For 9 crystals of three elements, the table lists effective hole mass and effective electron mass. These are calculated values, obtained with r2SCAN in VASP. I should mention that the crystal structures were relaxed beforehand with rev-vdW-DF2, not with the method used here. The mean atomic mass follows from the formula alone and needs no calculation of this kind.

```
crystal,structure,mean atomic mass (u),hole mass (mₑ),electron mass (mₑ)
Ga2Ge2O5,P-3m1,40.5,1.117,0.90
Zn7GeO8,Cm,41.1,1.800,0.18
MgSnO2,P4/nmm,43.8,0.912,0.47
ZrPtS4,P2/m,69.1,0.575,0.43
Ge4Se3S,P-1,69.9,0.387,0.24
SnPbO2,Cmc2_1,89.5,1.299,0.29
Sc4GeTe7,P-3m1,95.5,0.385,0.65
Sc4PbTe7,P-3m1,106.7,0.443,0.78
GeBi4Te7,P-3m1,150.1,0.084,0.13
```

The effective hole mass ranges from 0.084 mₑ for GeBi4Te7 up to 1.800 mₑ for Zn7GeO8. On the whole, crystals with a higher mean atomic mass have a smaller effective hole mass, though not without exceptions. SnPbO2 goes against this: its mean atomic mass is higher than that of MgSnO2 (89.5 u against 43.8 u), yet its effective hole mass is larger (1.299 mₑ against 0.912 mₑ). The 4 crystals that contain oxygen have a mean effective hole mass of 1.282 mₑ, compared with 0.375 mₑ for the rest.